Point defects in crystals that contain oxygen: computed distance to the site's neighbours and change in volume per atom

Listed are 12 point defects in crystals that contain oxygen with their distance to the site's neighbours and change in volume per atom, all calculated with CHGNet 0.3.0+D3(BJ) as implemented in the chgnet package.

```
crystal    crystal structure                                                                defect  mean distance to neighbours (Å)  change in volume (%)
Ba5SrO6                 C2/m                                             K-doped, cell of 24 atoms                           2.8626                -0.172
Sr2NiTeO6               I4/m                                            Ca-doped, cell of 50 atoms                           2.6320                -0.631
Na2CaOF2              P4/mmm      K-doped, +1% biaxial strain in the (001) plane, cell of 24 atoms                           2.4915                 2.806
ScAlO3                  Pnma                                                              4.17% As                           2.3722                 4.887
Al2O3                   R-3c                                                               8.33% P                           2.2456                 9.173
Sr2NiWO6                I4/m                                            Cu-doped, cell of 40 atoms                           2.0802                 0.075
Ta2O5                   Pmmn                                                              12.5% Hf                           2.0698                 1.305
LaYTa2O8                  P2                                            Nb-doped, cell of 24 atoms                           2.0556                -0.057
ZnCdO2                  P3m1                                                               12.5% N                           2.0203                 0.335
ZrGeO4                 I-4m2                                            Ta-doped, cell of 30 atoms                           1.9908                 1.164
KNbO3                     Pm  Re-doped, +2.25% biaxial strain in the (001) plane, cell of 30 atoms                           1.9638                -1.675
NaNO3                   R-3c                                                              12.5% Si                           1.5766                 1.976
```

The distance to the site's neighbours of K-doped Ba5SrO6, 2.8626 Å, is the largest distance to the site's neighbours listed, while that of NaNO3 with 12.5% Si, 1.5766 Å, is the smallest distance to the site's neighbours. Sorting by change in volume per atom does not bring the distances to the site's neighbours into any clear order. The mean distance to the site's neighbours is 2.5249 Å for the 3 crystals that contain strontium and 2.0874 Å for all others.